### Computed band gap and effective electron mass of crystals that contain zinc

We calculated band gap and effective electron mass for 9 crystals that contain zinc. The method was LDA and the program was SIESTA. The results are collected in the table below. Keep in mind that the mean atomic mass is fixed by the formula. It is not an outcome of the calculations.

```
crystal              mean atomic mass (u)  band gap (eV)  electron mass (mₑ)
ZnAl2SiO6 (I4/m)                    24.34            1.8               0.333
MgZnAl4S8 (F-43m)                   32.44            2.3               0.393
Mg2Zn4GaIn3O12 (Pm)                 41.65            0.9               0.187
Sr2ZnN2 (I4/mmm)                    53.73            0.7               0.334
MgZn2CdSe4 (P3m1)                   72.92            1.1               0.101
Mg2ZnBeTe4 (R3m)                    79.18            1.9               0.140
Zn5HgSe6 (Pm)                       83.44            0.7               0.066
Mg3Zn2Hg3Se8 (Cmm2)                 89.83            0.7               0.075
TiZnGaIr (F-43m)                    93.80            0.4               1.706
```

Of all the crystals here, MgZnAl4S8 has the largest band gap, with 2.3 eV. The smallest band gap is found for TiZnGaIr, with 0.4 eV. For most crystals here, the mean atomic mass and the band gap change in opposite directions. A higher mean atomic mass usually comes with a smaller band gap. The tendency does not hold everywhere. Take Mg2ZnBeTe4 and Mg2Zn4GaIn3O12. The mean atomic mass of Mg2ZnBeTe4 is 79.18 u and that of Mg2Zn4GaIn3O12 is 41.65 u, so Mg2ZnBeTe4 has the higher mean atomic mass. Even so, the band gap of Mg2ZnBeTe4 is larger than that of Mg2Zn4GaIn3O12, 1.9 eV compared with 0.9 eV.